## Results: change in volume per atom and density of states near the Fermi level for point defects in crystals that contain tantalum

This table holds the change in volume per atom and density of states near the Fermi level of 17 point defects in crystals that contain tantalum, calculated with PBE in VASP.

| crystal | crystal structure | defect | change in volume (%) | DOS within 0.4 eV of the Fermi level (states/eV per atom) |
|---|---|---|---|---|
| TaRuN | P4/nmm | O-doped, cell of 24 atoms | 0.3 | 0.6 |
| TaNbCo4 | P-3m1 | 25% Zr | 1.1 | 1.5 |
| Ta2Si | I4/mcm | Ge-doped, cell of 24 atoms | 0.6 | 0.6 |
| Ta2NbN3 | P-6 | 8.33% Zr | 0.5 | 0.1 |
| TaC | P6_3mc | B-doped, cell of 32 atoms | 0.6 | 0.4 |
| TaMoN2 | P3m1 | 25% C | 1.4 | 0.3 |
| TiTaNi4 | F-43m | Zr-doped, cell of 24 atoms | 1.6 | 1.3 |
| TaAlSiC | R3m | 25% Ag | 3.2 | 0.3 |
| TaNb4CN4 | P-6m2 | O-doped, cell of 40 atoms | 0.1 | 0.2 |
| TaMoN | P4/nmm | P-doped, cell of 24 atoms | 4.0 | 0.3 |
| Ta4C3 | R3m | P-doped, cell of 28 atoms | 2.9 | 0.3 |
| TiTaNbAl9 | Fmm2 | Cd-doped, cell of 36 atoms | 1.2 | 0.3 |
| Ta5NbN3 | Cm | S-doped, cell of 27 atoms | 3.5 | 0.5 |
| TaNbN2 | Pmc2_1 | 25% Ti | -0.4 | 0.4 |
| TiTaSi2 | Immm | Al-doped, +1% biaxial strain in the (010) plane, cell of 32 atoms | 0.0 | 0.5 |
| TaP | WC type | W-doped, cell of 36 atoms | -0.5 | 0.2 |
| Ta3NbC4 | Cmmm | P-doped, cell of 32 atoms | 2.9 | 0.3 |

In this set, knowing the density of states near the Fermi level of a crystal tells me little about its change in volume per atom. P-doped TaMoN has the largest change in volume per atom in the table, 4.0 %, and W-doped TaP has the smallest change in volume per atom, -0.5 %.